Crystals of space group Ama2 that contain selenium: band gap and lattice parameter a

We calculated the band gap and lattice parameter a of 16 crystals of space group Ama2 that contain selenium with PBE. The calculations used VASP. The table gives the results. Mean atomic masses are taken from the formula alone.

```
crystal      band gap (eV)   a (Å)  mean atomic mass (u)
KVCu2Se4              0.83   7.743                    67
GaInCu2Se4            0.00   8.184                    78
BaCu2SnSe4            0.41  11.228                    87
ZnAl2Se4              1.60   7.957                    62
SrCu2SnSe4            0.32  11.118                    81
Zn4TeSe2S             1.07   8.178                    72
Li3PSeS3              2.43   8.024                    28
In2CuAgSe4            0.00   8.482                    90
BaHgGeSe4             1.36  11.533                   104
KNbCu2Se4             1.45   7.836                    72
Cu2ZnSnSe4            0.00   8.141                    78
In2CdSe4              0.53   8.492                    94
SrCu2PbSe4            0.00  11.406                    92
GaInAg2Se4            0.00   8.547                    90
In2CdTe2Se2           0.20   8.689                   108
SrTiCu2Se4            0.76  10.919                    72
```

A trend links the two properties. When the lattice parameter a is larger, the mean atomic mass is usually higher as well. BaCu2SnSe4 and In2CdSe4 go against this trend. The lattice parameter a of BaCu2SnSe4 is larger (11.228 Å against 8.492 Å). Yet its mean atomic mass is lower: 87 u against 94 u. The 3 crystals that contain strontium have a mean lattice parameter a of 11.148 Å. The others have a mean of 8.695 Å. The lattice parameter a of ZnAl2Se4 (7.957 Å) is close to that of Li3PSeS3 (8.024 Å). The mean atomic mass, however, is 62 u for ZnAl2Se4 and 28 u for Li3PSeS3.